Calculated values of minimum direct gaps are reported here for 8 crystals that contain zinc. They were obtained with Quantum ESPRESSO at the PBE+U level. The atomic positions and cell parameters used were those obtained from a previous PBEsol relaxation. Unlike the other columns, the mean atomic mass is obtained from the formula alone and not from the calculations.

```
crystal	mean atomic mass (u)	minimum direct gap (eV)
MgZnAl4O8 (F-43m)	23.3	4.7
Mg4ZnCdO6 (P-3m1)	30.9	2.4
MgZn4O5 (I-4m2)	36.6	1.5
CdZnS2 (P3m1)	60.5	1.5
Zn2GeO3 (Imm2)	41.9	1.0
Zn2Cd2SeS3 (P3m1)	66.3	0.9
ZnCdHgS3 (P3m1)	79.1	0.5
MgZnCd2O4 (P3m1)	47.3	0.2
```

Across the table, the minimum direct gap is largest for MgZnAl4O8 (4.7 eV) and smallest for MgZnCd2O4 (0.2 eV). On the whole, the mean atomic mass tends to be lower where the minimum direct gap is larger. Zn2Cd2SeS3 and MgZnCd2O4 provide a counterexample. The minimum direct gap of Zn2Cd2SeS3 is larger (0.9 eV against 0.2 eV), but the mean atomic mass of Zn2Cd2SeS3 is higher (66.3 u against 47.3 u).